# Results for crystals of space group R-3m that contain carbon: basal-plane Drude plasma energy, lattice parameter a and product of resistivity and mean free path

The table lists the basal-plane Drude plasma energy, lattice parameter a and product of resistivity and mean free path of 9 crystals of space group R-3m that contain carbon, calculated with r2SCAN in the unnamed code.

| crystal | basal-plane Drude plasma energy (eV) | a (Å) | resistivity × mean free path (×10⁻¹⁶ Ω m²) |
|---|---|---|---|
| ZrTiC2 | 3.463 | 3.2089 | 27.015 |
| Zr3C2 | 3.497 | 3.3405 | 20.825 |
| La2C | 3.905 | 3.7387 | 19.511 |
| Ti2AlC | 4.373 | 3.0564 | 17.419 |
| Hf3C2 | 3.860 | 3.2872 | 16.574 |
| Ti3C2 | 3.472 | 3.0717 | 16.402 |
| Zr2C | 4.319 | 3.3393 | 14.949 |
| Hf2C | 4.449 | 3.2862 | 12.229 |
| NbVC2 | 5.590 | 3.0695 | 9.317 |

Among these crystals, the basal-plane Drude plasma energy reached its maximum of 5.590 eV for NbVC2 and its minimum of 3.463 eV for ZrTiC2. In most cases, a larger product of resistivity and mean free path was accompanied by a lower basal-plane Drude plasma energy. The trend was broken by La2C and Ti3C2: although the product of resistivity and mean free path was larger for La2C (19.511 ×10⁻¹⁶ Ω m²) than for Ti3C2 (16.402 ×10⁻¹⁶ Ω m²), the basal-plane Drude plasma energy of La2C was higher, at 3.905 eV against 3.472 eV.